PBEsol calculations in VASP 6.6.1 give the density, mean nearest-neighbour distance and formation energy of the 6 crystals that contain indium listed here.

```json
[
  {"crystal": "In7Au4Sb (Amm2)", "density (g/cm³)": 10.0, "mean nearest-neighbour distance (Å)": 2.828, "formation energy (eV/atom)": -0.2190},
  {"crystal": "In2AuSn2Sb (R3m)", "density (g/cm³)": 8.1, "mean nearest-neighbour distance (Å)": 2.901, "formation energy (eV/atom)": -0.0508},
  {"crystal": "In4Ag (P-6m2)", "density (g/cm³)": 8.0, "mean nearest-neighbour distance (Å)": 3.092, "formation energy (eV/atom)": 0.0175},
  {"crystal": "Ga2In2As3N (Fmm2)", "density (g/cm³)": 5.8, "mean nearest-neighbour distance (Å)": 2.228, "formation energy (eV/atom)": -0.1588},
  {"crystal": "Ga3In2BSb6 (Pmm2)", "density (g/cm³)": 5.8, "mean nearest-neighbour distance (Å)": 2.556, "formation energy (eV/atom)": 0.0552},
  {"crystal": "In2B2AsP3 (Pmm2)", "density (g/cm³)": 4.8, "mean nearest-neighbour distance (Å)": 2.171, "formation energy (eV/atom)": 0.0896}
]
```

Formation energy and density tend to move in opposite directions, a higher formation energy mostly paired with a lower density. Against this tendency, In4Ag has a higher formation energy than Ga2In2As3N (0.0175 eV/atom against -0.1588 eV/atom) and yet a higher density (8.0 g/cm³ against 5.8 g/cm³). The highest formation energy in the table belongs to In2B2AsP3, 0.0896 eV/atom, the lowest to In7Au4Sb, -0.2190 eV/atom.